For 8 crystals that contain gadolinium, the volume per atom, formation energy and net spin moment per atom were calculated with PBE+U, using VASP. The results are given in the following table.

```json
[
  {"crystal": "Gd3AsO7", "structure": "C222_1", "volume per atom (Å³)": 13.3, "formation energy (eV/atom)": -3.250, "net moment per atom (μB)": 0.0},
  {"crystal": "GdZnRh", "structure": "Pnma", "volume per atom (Å³)": 19.6, "formation energy (eV/atom)": -0.662, "net moment per atom (μB)": 2.4},
  {"crystal": "Gd2Al3Co", "structure": "P6_3/mmc", "volume per atom (Å³)": 19.2, "formation energy (eV/atom)": -0.442, "net moment per atom (μB)": 2.5},
  {"crystal": "GdCd4Pd2", "structure": "P4_2/mnm", "volume per atom (Å³)": 21.8, "formation energy (eV/atom)": -0.399, "net moment per atom (μB)": 1.0},
  {"crystal": "LiGd4Mg3Cd4", "structure": "Amm2", "volume per atom (Å³)": 25.0, "formation energy (eV/atom)": -0.213, "net moment per atom (μB)": 2.7},
  {"crystal": "Gd2Fe21B6", "structure": "Fm-3m", "volume per atom (Å³)": 11.1, "formation energy (eV/atom)": -0.143, "net moment per atom (μB)": 1.0},
  {"crystal": "GdFe4C", "structure": "P6/mmm", "volume per atom (Å³)": 12.7, "formation energy (eV/atom)": -0.089, "net moment per atom (μB)": 0.0},
  {"crystal": "Gd2V2Cr4Mo", "structure": "P2_1/c", "volume per atom (Å³)": 17.5, "formation energy (eV/atom)": 0.422, "net moment per atom (μB)": 1.1}
]
```

The largest volume per atom in the table was found for LiGd4Mg3Cd4 (25.0 Å³), the smallest for Gd2Fe21B6 (11.1 Å³). In most cases, a larger net spin moment per atom was accompanied by a larger volume per atom. A comparison of Gd2Al3Co and GdCd4Pd2 gave a contrary result: Gd2Al3Co had a larger net spin moment per atom (2.5 μB, against 1.0 μB for GdCd4Pd2), but its volume per atom was smaller (19.2 Å³, against 21.8 Å³). The tendency was also broken by Gd2Fe21B6, whose net spin moment per atom of 1.0 μB was larger than the 0.0 μB of Gd3AsO7, even though its volume per atom was smaller, at 11.1 Å³ compared with 13.3 Å³ for Gd3AsO7.